Results for crystals of space group Cm: density, formation energy and mean nearest-neighbour distance

The following table holds calculated values of the density, formation energy and mean nearest-neighbour distance for 9 crystals of space group Cm. The calculations were done with r2SCAN in the unnamed plane-wave code. No calculation was needed for the mean atomic mass, since it follows from the formula.

| crystal | density (g/cm³) | formation energy (eV/atom) | mean nearest-neighbour distance (Å) | mean atomic mass (u) |
|---|---|---|---|---|
| Mg2CdHg3S6 | 5.3 | -0.80 | 2.497 | 79.60 |
| Ti4TeSe2S5 | 4.1 | -1.36 | 2.453 | 53.11 |
| Al6As5P | 3.5 | -0.65 | 2.423 | 47.29 |
| WSiC2 | 8.4 | 0.26 | 1.919 | 58.99 |
| In3Ag3TeSe5 | 7.0 | -0.43 | 2.767 | 99.21 |
| Al2Ga3InN6 | 5.5 | -0.84 | 1.932 | 38.50 |
| Zr3W3C5 | 10.7 | -0.55 | 2.120 | 80.48 |
| WMoSiGe3 | 9.9 | -0.07 | 2.638 | 87.63 |
| TaCu5RhMo | 11.0 | 0.14 | 2.550 | 87.19 |

A tendency can be seen for the formation energy to be higher where the density is higher. Against this tendency, Al2Ga3InN6 has a higher density than Al6As5P (5.5 g/cm³ against 3.5 g/cm³) and still a lower formation energy (-0.84 eV/atom against -0.65 eV/atom).

The formation energy is highest for WSiC2 (0.26 eV/atom) and lowest for Ti4TeSe2S5 (-1.36 eV/atom). A mean formation energy of -0.12 eV/atom is found for the 3 crystals that contain tungsten, compared with -0.66 eV/atom for the rest.